Here 18 crystals of space group I4/mmm that contain molybdenum are listed with elastic constant C33 and shear modulus. These values were calculated in MACE with MACE-MPA-0. Unlike the other columns, the mean atomic mass follows directly from the formula.

```
crystal   C33 (GPa)  mean atomic mass (u)  shear modulus (GPa)
TaMo2           561                124.28               113.41
MoSn2           144                111.12                42.20
Pd8Mo           227                105.26                66.32
Rh8Mo           418                102.14               144.35
W2MoN3          617                 84.28                88.99
Hf2MoN3         538                 82.49               110.50
Ti2RuMo2        429                 77.74                84.63
ScGa4Mo2        288                 73.68                59.13
Al3Ru4Mo        397                 72.65               128.40
Hf2Mo3N5        471                 71.49                94.09
Ta2MoSi6        512                 69.60               140.50
Hf2MoSi6        256                 69.05                89.32
Nb2MoCN2        323                 53.63                81.08
Zr2MoN3         441                 53.40               101.62
Ru2MoSi6        325                 51.84                84.79
MoSi2           500                 50.71               174.53
Al3Mo           317                 44.22                81.87
Ti3Mo2N5        425                 40.55                96.40
```

The elastic constant C33 is highest for W2MoN3 (617 GPa). It is lowest for MoSn2 (144 GPa). The shear modulus and the elastic constant C33 tend to rise together in this table. One exception is Rh8Mo. Its shear modulus of 144.35 GPa exceeds the 88.99 GPa of W2MoN3. Its elastic constant C33, 418 GPa, is nevertheless lower than the 617 GPa of W2MoN3. Compare W2MoN3 and Hf2MoSi6. Their shear modulus is almost equal: 88.99 GPa and 89.32 GPa. Their elastic constant C33 is not: 617 GPa and 256 GPa.